Here are the density and lattice parameter a of 6 crystals of space group R32 that contain gold, as obtained from PET-OMAD-S calculations with UPET 0.3.1. The calculations do not produce the mean atomic mass. It is taken from the formula.

| crystal | mean atomic mass (u) | density (g/cm³) | a (Å) |
|---|---|---|---|
| Au5Sb | 184.44 | 16.93 | 5.136 |
| Mg5Au | 53.08 | 4.47 | 5.265 |
| CuAu5 | 174.73 | 17.95 | 4.895 |
| Au5Sn | 183.93 | 17.15 | 5.091 |
| In5Au6Bi | 163.74 | 12.10 | 7.508 |
| Au10SbAs | 180.53 | 17.01 | 5.049 |

The extremes of the lattice parameter a are In5Au6Bi at 7.508 Å and CuAu5 at 4.895 Å. The density and the lattice parameter a tend to move in opposite directions in this table. Compare Au5Sn with Au10SbAs: at 17.15 g/cm³ against 17.01 g/cm³, the density of Au5Sn is higher, while its lattice parameter a of 5.091 Å is larger than the 5.049 Å of Au10SbAs.